### Calculated volume per atom and density of crystals that contain tungsten

Listed below are 14 crystals that contain tungsten together with their volume per atom and density, as calculated in MACE at the MACE-MPA-0 level. The mean atomic mass is simply read off from the formula of each crystal, not obtained from the calculations. These results do not tell us which of the crystals can be made. Some of them exist only on paper.

```
crystal          mean atomic mass (u)  volume per atom (Å³)  density (g/cm³)
Ti3WO8 (C2/m)                      38                11.140            5.657
TaAl10W (P312)                     53                15.382            5.709
WTeO6 (Pmma)                       51                14.241            5.938
WO3 (P6/mmm)                       58                15.696            6.132
WO3 (Pbcn)                         58                14.405            6.681
MgCdW2O8 (P2)                      53                12.450            7.029
Zn3WN4 (Pm)                        55                12.840            7.048
TiW2Si2C5 (R3m)                    53                11.938            7.397
Zr4WC5 (R-3m)                      61                12.559            8.050
TiWC2 (P-6m2)                      64                12.008            8.841
NiWPb2O6 (I4/m)                    75                13.106            9.540
Co4WMo (F-43m)                     86                12.000           11.889
W2SiC (Pmm2)                      102                13.266           12.760
Pt2W (Immm)                       191                15.451           20.563
```

For the volume per atom, the extremes are WO3 (P6/mmm) (15.696 Å³) and Ti3WO8 (11.140 Å³), the former being the largest and the latter the smallest. We find no clear pattern linking the mean atomic mass to the volume per atom in this set.